Computed change in volume per atom, distance to the site's neighbours and density of states near the Fermi level for a set of point defects in crystals that contain nickel

For 15 point defects in crystals that contain nickel, the change in volume per atom, distance to the site's neighbours and density of states near the Fermi level were calculated with PBEsol, using Quantum ESPRESSO. The results are given in the table below.

```
crystal     crystal structure                                                             defect  change in volume (%)  mean distance to neighbours (Å)  DOS within 0.4 eV of the Fermi level (states/eV per atom)
CoNiSi4                P4/mmm  In-doped, −1% biaxial strain in the (001) plane, cell of 24 atoms                 2.482                           2.4320                                                       0.22
NiSi2                fluorite                                                           12.5% Co                -1.117                           2.2982                                                       0.24
Al3Ni2Pt                 Cmmm                                                           16.7% Ga                 0.174                           2.7164                                                       0.38
AlNi                CsCl type                                         Mg-doped, cell of 32 atoms                 0.861                           2.5444                                                       0.45
Al3Ni5                   Cmmm                      20% Cu, −2% biaxial strain in the (001) plane                 1.306                           2.5587                                                       0.48
NiTe2               CdI2 type                                         Pb-doped, cell of 27 atoms                 6.089                           2.9169                                                       0.58
Ni6SiGe                P4/mmm                                                           8.33% Al                 2.326                           2.4647                                                       0.58
NiS                       R3m                                                           16.7% Cl                 3.882                           2.5580                                                       0.63
Ta6Ni16Si7              Fm-3m                                         Ge-doped, cell of 29 atoms                 0.772                           2.2860                                                       0.64
BaNi2As2               I4/mmm                                                              25% P                -1.622                           2.2017                                                       0.70
ScNi                   P4/mmm                    6.25% Pt, +3% biaxial strain in the (001) plane                 0.566                           2.9410                                                       0.72
CoNi3B2                  Fmm2                                                             25% Fe                 0.247                           2.4421                                                       0.77
Ta2Ni                  I4/mcm                                         Pt-doped, cell of 24 atoms                 1.769                           2.6403                                                       0.89
CoNiSi           half-Heusler                                         Fe-doped, cell of 24 atoms                 0.011                           2.2818                                                       1.16
MnNi6Pd                P4/mmm                                                           4.17% Zn                 0.700                           2.5144                                                       1.38
```

There is no clear connection between the density of states near the Fermi level and the change in volume per atom of these crystals. At the upper end of the density of states near the Fermi level values is MnNi6Pd with 4.17% Zn, with 1.38 states/eV per atom. At the lower end is In-doped CoNiSi4, with 0.22 states/eV per atom. NiS with 16.7% Cl and Ge-doped Ta6Ni16Si7 have nearly the same density of states near the Fermi level (0.63 states/eV per atom and 0.64 states/eV per atom), yet their values of change in volume per atom differ clearly: 3.882 % and 0.772 %.